In this section I turn to 7 films that contain scandium. Their surface energy and work function, as listed below, come from calculations with PBEsol that I carried out in Quantum ESPRESSO.

| crystal | crystal structure | film | surface energy (J/m²) | work function (eV) |
|---|---|---|---|---|
| Y2Sc2InN5(100) | C2/m | 9.5 Å | 3.1 | 3.445 |
| Sc4InN5(100) | C2/m | 9.2 Å | 3.3 | 3.525 |
| ScNbSi2(100) | Pmn2_1 | 5.5 Å | 2.0 | 3.915 |
| ScIn3(111) | Cu3Au type | 7.7 Å | 0.8 | 4.080 |
| YSc3In2N6(100) | C2/m | 14.6 Å | 2.2 | 4.101 |
| ScRh(110) | CsCl type | 9.0 Å | 1.8 | 4.113 |
| ScPd3(111) | Cu3Au type | 4.6 Å | 1.7 | 4.569 |

I find that surface energy and work function tend to move in opposite directions: where the surface energy is higher, the work function is usually smaller. Consider ScRh(110) and ScIn3(111). The surface energy is 1.8 J/m² for ScRh(110) and 0.8 J/m² for ScIn3(111), so ScRh(110) has the higher surface energy. Its work function, however, is larger: 4.113 eV, as against 4.080 eV. I have separated the 3 crystals that contain nitrogen from the rest. Their mean work function is 3.690 eV, against 4.169 eV for the others. No crystal in the table exceeds ScPd3(111) in work function (4.569 eV), and none falls below Y2Sc2InN5(100) (3.445 eV).